Calculated layer spacing, mean nearest-neighbour distance and density of states near the Fermi level of sheets that contain tellurium

The table lists the layer spacing, mean nearest-neighbour distance and density of states near the Fermi level of 6 sheets that contain tellurium. All values were calculated with PBE+D3(BJ) in the unnamed plane-wave code.

| crystal | form | layer spacing (Å) | mean nearest-neighbour distance (Å) | DOS within 0.2 eV of the Fermi level (states/eV per atom) |
|---|---|---|---|---|
| TiPtTeSe3 | 2 layers | 6.0493 | 2.511 | 0.241 |
| Ti4TeSe3S4 | 3 layers | 5.9134 | 2.464 | 0.273 |
| HfTe2 | 5 layers | 6.6035 | 2.874 | 0.288 |
| In2Te3 | 3 layers | 9.4420 | 2.940 | 0.321 |
| Nb2TeS3 | 3 layers | 6.3989 | 2.513 | 0.755 |
| ReTeS | 2 layers | 6.7462 | 2.504 | 0.831 |

Crystals with a larger layer spacing mostly have a larger mean nearest-neighbour distance. ReTeS is an exception. Its layer spacing is larger than that of Nb2TeS3 (6.7462 Å against 6.3989 Å). But its mean nearest-neighbour distance is smaller: 2.504 Å against 2.513 Å. The largest value of the mean nearest-neighbour distance is 2.940 Å, for In2Te3. The smallest is 2.464 Å, for Ti4TeSe3S4.